# Crystals of space group P-4m2 that contain sulfur: band gaps

Listed below are 15 crystals of space group P-4m2 that contain sulfur together with their band gaps, as calculated in VASP 6.6.1 at the r2SCAN level. Before these calculations, the structures were relaxed using PBE, which is not the method used for the values here. Bear in mind that the mean atomic mass is a property of the formula alone and not an output of the calculations.

```
crystal     band gap (eV)  mean atomic mass (u)
Cd2SeS                1.2                    84
Zr2HfTiS8             0.6                    55
Hg2SeS                0.0                   128
Zn3CdTe2S2            1.3                    78
Mg2SeS                3.4                    40
ZrTiS4                0.5                    45
YNbS2O2               0.3                    46
Zr2HfGeS8             0.0                    58
Zn2SeS                2.0                    60
CdCuS2                0.0                    60
Co2SeS                0.0                    57
ZnCuS2                0.0                    48
Cd2TeS                0.9                    96
Cd4Te3S               1.0                   108
Hg4Te3S               0.0                   152
```

Sorting the crystals by band gap does not bring any clear order to the mean atomic mass. The series Zn2SeS 2.0 eV, Cd2SeS 1.2 eV, Hg2SeS 0.0 eV replaces one element by the next one down its group, and the band gap drops each time. The mean band gap is 1.3 eV among the 5 crystals that contain selenium and 0.5 eV among those that do not.